Table of transverse speed of sound and shear modulus for crystals that contain cobalt

Below are the transverse speed of sound and shear modulus of 12 crystals that contain cobalt. They were calculated, not measured. The method was PET-OMat-S, and the program was UPET.

| crystal | transverse speed of sound (km/s) | shear modulus (GPa) |
|---|---|---|
| Co2Pt2SiGe (Pm) | 1.950 | 48.33 |
| CoCu5Pt (Cm) | 2.221 | 54.18 |
| TaVCo2 (P4/mmm) | 2.454 | 66.88 |
| NbCoRuMo (Pmmm) | 2.650 | 69.96 |
| Mn3CrCo4Ge4 (C2/m) | 2.699 | 60.84 |
| CaMgCo4S8 (F-43m) | 2.849 | 30.35 |
| MnCo3 (P4/mmm) | 2.967 | 74.18 |
| Co2NiRu (Cm) | 3.221 | 102.93 |
| Mn2FeCo (Heusler) | 3.410 | 96.41 |
| NbCoRhRu (Pmmm) | 3.424 | 123.98 |
| CoRu (Cmmm) | 3.554 | 135.85 |
| V6CoRh (Pm-3) | 3.564 | 94.01 |

In most pairs of crystals, the one with the higher shear modulus also has the higher transverse speed of sound. TaVCo2 does not fit this pattern when set beside CaMgCo4S8. Its shear modulus is higher, 66.88 GPa against 30.35 GPa. Its transverse speed of sound is lower, 2.454 km/s against 2.849 km/s. CoRu has the highest shear modulus of the table, 135.85 GPa. CaMgCo4S8 has the lowest, 30.35 GPa.